Below you will find 10 crystals of two elements, together with their volume per atom and density. These numbers were calculated using the unnamed plane-wave code and HSE06. The mean atomic mass is fixed by the formula alone, so it does not depend on the calculations.

| crystal | volume per atom (Å³) | density (g/cm³) | mean atomic mass (u) |
|---|---|---|---|
| BaTe (P6_3/mmc) | 54.1 | 4.1 | 132 |
| RbBr (rock salt) | 42.7 | 3.2 | 83 |
| Mg3Sb2 (P-3m1) | 26.3 | 4.0 | 63 |
| WS2 (R3m) | 17.7 | 7.7 | 83 |
| CuAu (P4/mmm) | 14.8 | 14.6 | 130 |
| CdO (rock salt) | 13.0 | 8.2 | 64 |
| GaB (P4/mmm) | 11.5 | 5.8 | 40 |
| NiO (zinc blende) | 11.0 | 5.6 | 37 |
| TiC (rock salt) | 10.0 | 5.0 | 30 |
| Al2O3 (R3m) | 9.0 | 3.8 | 20 |

The volume per atom ranges from 9.0 Å³ for Al2O3 up to 54.1 Å³ for BaTe. There is a tendency here: the larger the volume per atom, the higher the mean atomic mass. It does not hold for every pair. Compared with CuAu, Mg3Sb2 has the larger volume per atom (26.3 Å³ against 14.8 Å³), yet its mean atomic mass of 63 u is lower than the 130 u of CuAu. Splitting the table in two is useful here: the 3 crystals that contain oxygen average 11.0 Å³ in volume per atom, and the others average 25.3 Å³.